### Results for crystals of three elements: elastic constant C11, maximum zone-centre phonon frequency without LO shift, formation energy and elastic constant C12

We ran PET-OMat-S calculations in UPET 0.3.1 for 16 crystals of three elements. The table gives the resulting elastic constant C11, maximum zone-centre phonon frequency without LO shift, formation energy and elastic constant C12 for each of them.

| crystal | structure | C11 (GPa) | max. phonon at Γ, no LO shift (cm⁻¹) | formation energy (eV/atom) | C12 (GPa) |
|---|---|---|---|---|---|
| NaPbSb | P4/nmm | 23.55 | 142 | -0.171 | 17.57 |
| Mg2Mn2N | P4/mmm | 132.20 | 500 | -0.004 | 19.23 |
| Zn5Te3Se2 | R3m | 81.17 | 218 | -0.546 | 30.78 |
| Sn6SbAs3 | R-3m | 44.59 | 118 | 0.157 | 34.93 |
| Lu3Sc5S | P-62m | 84.25 | 231 | -0.360 | 37.13 |
| CrCuTe2 | P4/mmm | 98.43 | 169 | 0.018 | 58.56 |
| InCu2Sn | P-6m2 | 90.53 | 222 | -0.007 | 70.66 |
| CoAuSn2 | P-3m1 | 132.23 | 209 | -0.144 | 76.50 |
| TaAgN2 | R-3m | 320.96 | 706 | -0.520 | 84.34 |
| MnAu2Sn | Heusler | 91.11 | 121 | -0.062 | 91.22 |
| Al3NiCu | I4mm | 142.49 | 289 | -0.304 | 92.88 |
| Ti3NbN4 | Pm-3m | 535.58 | 553 | -1.555 | 136.52 |
| Co2RhRu | P3m1 | 389.14 | 272 | 0.089 | 145.13 |
| GeSnC14 | P-42m | 549.84 | 1163 | 0.994 | 145.59 |
| Ta2NbP3 | P-62c | 182.10 | 406 | -0.354 | 153.56 |
| CrMoC2 | P6_3/mmc | 583.70 | 747 | -0.018 | 169.35 |

The highest elastic constant C12 in the table belongs to CrMoC2, with 169.35 GPa, and the lowest to NaPbSb, with 17.57 GPa. In most cases, the crystal with the higher elastic constant C12 also has the higher elastic constant C11.

An exception: Lu3Sc5S has an elastic constant C12 of 37.13 GPa and Mg2Mn2N one of 19.23 GPa, so the elastic constant C12 of Lu3Sc5S is higher. Even so, the elastic constant C11 of Lu3Sc5S (84.25 GPa) is lower than that of Mg2Mn2N (132.20 GPa). The tendency also breaks down for Ta2NbP3 and Ti3NbN4. Although Ta2NbP3 has a higher elastic constant C12 than Ti3NbN4, 153.56 GPa versus 136.52 GPa, its elastic constant C11 of 182.10 GPa is lower than the 535.58 GPa of Ti3NbN4.